We ran PET-OMAD-S calculations in UPET for 12 crystals of space group R32, and the table shows the resulting longitudinal speed of sound, transverse speed of sound, elastic constant C12 and lattice parameter a.

| crystal | longitudinal speed of sound (km/s) | transverse speed of sound (km/s) | C12 (GPa) | a (Å) |
|---|---|---|---|---|
| TaV2N3 | 7.888 | 4.777 | 156.79 | 4.85 |
| Al2W3Mo3 | 5.784 | 3.265 | 144.20 | 6.98 |
| GaInS3 | 5.083 | 2.438 | 74.73 | 6.37 |
| AlInS3 | 5.803 | 2.973 | 73.39 | 6.32 |
| Nb3Al2W3 | 5.176 | 2.744 | 130.69 | 7.14 |
| Ni3Se2 | 4.974 | 2.604 | 110.20 | 5.94 |
| TaNb2N3 | 7.261 | 4.263 | 177.40 | 5.08 |
| Ni3S2 | 5.982 | 3.098 | 135.95 | 5.64 |
| Ta3Nb3Al2 | 4.639 | 2.304 | 111.37 | 7.28 |
| Ta3Al2W3 | 4.705 | 2.493 | 139.95 | 7.14 |
| Al2Ru3Mo3 | 6.220 | 3.212 | 170.96 | 6.90 |
| TaW2N3 | 5.935 | 3.143 | 205.54 | 4.98 |

If you sort by transverse speed of sound, TaV2N3 comes out on top with 4.777 km/s, while Ta3Nb3Al2 sits at the bottom with 2.304 km/s. Looking at longitudinal speed of sound and transverse speed of sound side by side, most crystals with a higher longitudinal speed of sound also show a higher transverse speed of sound.

An example that goes the other way: the longitudinal speed of sound of Ni3S2 (5.982 km/s) is higher than that of Al2W3Mo3 (5.784 km/s), and still Ni3S2 has a lower transverse speed of sound, 3.098 km/s compared with 3.265 km/s. The mean transverse speed of sound is 4.061 km/s for the 3 crystals that contain nitrogen and 2.792 km/s for all the others.